The table below holds formation energy and band gap for 11 crystals of three elements. All values were calculated with revPBE+D3(BJ) using SIESTA 5.4.2.

| crystal | formation energy (eV/atom) | band gap (eV) |
|---|---|---|
| Na3Li2F5 (R-3m) | -2.9731 | 7.095 |
| K2Na3F5 (R-3m) | -2.9189 | 6.280 |
| Rb2ICl (P4/mmm) | -2.1461 | 3.702 |
| AlInO3 (R3c) | -2.2686 | 2.229 |
| Na3Ag2F5 (R-3m) | -2.1384 | 1.790 |
| AlIn3O6 (R3) | -1.8907 | 1.570 |
| CsPbI3 (P4/mbm) | -1.5001 | 1.512 |
| Mg4As2S (P-6m2) | -0.5883 | 0.713 |
| CsGeI3 (P4/mbm) | -1.3533 | 0.442 |
| In4Sb3P (P-43m) | 0.0027 | 0.000 |
| Ga3SbP2 (P3m1) | -0.1998 | 0.000 |

In most rows a higher formation energy goes with a smaller band gap. Rb2ICl and AlInO3 go against the trend. Formation energy: -2.1461 eV/atom and -2.2686 eV/atom. Band gap: 3.702 eV and 2.229 eV, so the band gap of Rb2ICl is larger.

Range of formation energy: from -2.9731 eV/atom for Na3Li2F5 to 0.0027 eV/atom for In4Sb3P. 3 crystals contain sodium. Their mean formation energy is -2.6768 eV/atom, against -1.2430 eV/atom for the rest.